The following values of net spin moment per atom, density of states near the Fermi level and mean nearest-neighbour distance were calculated for 9 films that contain phosphorus with PBEsol, using VASP.

```
crystal          crystal structure                    film  net moment per atom (μB)  DOS within 0.2 eV of the Fermi level (states/eV per atom)  mean nearest-neighbour distance (Å)
CaCo2P2(100)                I4/mmm                   5.7 Å                     0.000                                                       0.52                                2.280
Cs2TiPCl(11-20)              P-6m2                   8.5 Å                     0.199                                                       0.49                                2.979
CaFe2AsP(100)                 I4mm                   3.9 Å                     0.662                                                       0.99                                2.334
Fe3NiP2(100)                Pmn2_1                   5.3 Å                     0.811                                                       0.95                                2.208
SrMn2P2(11-20)               P-3m1                   7.5 Å                     0.851                                                       0.68                                2.380
MnCoP(010)                    Pnma                   6.8 Å                     0.968                                                       0.67                                2.219
Mn2CoNiP2(100)              Pmn2_1                   6.8 Å                     0.972                                                       0.73                                2.224
GdZr2P3(001)                     –  8 Å, Zr at the surface                     1.153                                                       0.42                                2.643
GdP(001)                         –  8 Å, Gd at the surface                     3.496                                                       0.09                                2.791
```

Of the crystals listed, CaFe2AsP(100) has the highest density of states near the Fermi level (0.99 states/eV per atom) and GdP(001) the lowest density of states near the Fermi level (0.09 states/eV per atom). As a rule, though with exceptions, the crystals with a higher density of states near the Fermi level have a smaller mean nearest-neighbour distance. The tendency does not hold for CaFe2AsP(100) and MnCoP(010). Although CaFe2AsP(100) has the higher density of states near the Fermi level, 0.99 states/eV per atom compared with 0.67 states/eV per atom, its mean nearest-neighbour distance of 2.334 Å is larger than the 2.219 Å of MnCoP(010). SrMn2P2(11-20) and CaCo2P2(100) form a further exception: SrMn2P2(11-20) has the higher density of states near the Fermi level (0.68 states/eV per atom against 0.52 states/eV per atom), yet its mean nearest-neighbour distance is larger than that of CaCo2P2(100) (2.380 Å against 2.280 Å).